**Ionisation energy, band gap and electron affinity of single layers**

This brief covers 8 single layers. Their ionisation energy, band gap and electron affinity were calculated with PBEsol, run in GPAW. The crystal structures had been relaxed beforehand with PBE.

```
crystal	ionisation energy (eV)	band gap (eV)	electron affinity (eV)
GaGeSbSe4	5.157	0.3	4.8
MnFeP2Se6	4.929	0.4	4.5
Au2HgSiS4	5.341	0.9	4.4
WMo2S6	5.928	1.6	4.3
Ge2TeS	4.388	1.0	3.4
SbN	4.923	1.7	3.2
ZnSnO2	5.088	2.5	2.6
CaSnO2	3.726	1.9	1.8
```

The largest electron affinity belongs to GaGeSbSe4 and the smallest electron affinity to CaSnO2. The electron affinity and the band gap broadly run in opposite directions: crystals with a larger electron affinity generally have a smaller band gap. For WMo2S6 and Ge2TeS the order is different: WMo2S6 has the larger electron affinity (4.3 eV versus 3.4 eV), while its band gap (1.6 eV) is larger than that of Ge2TeS (1.0 eV).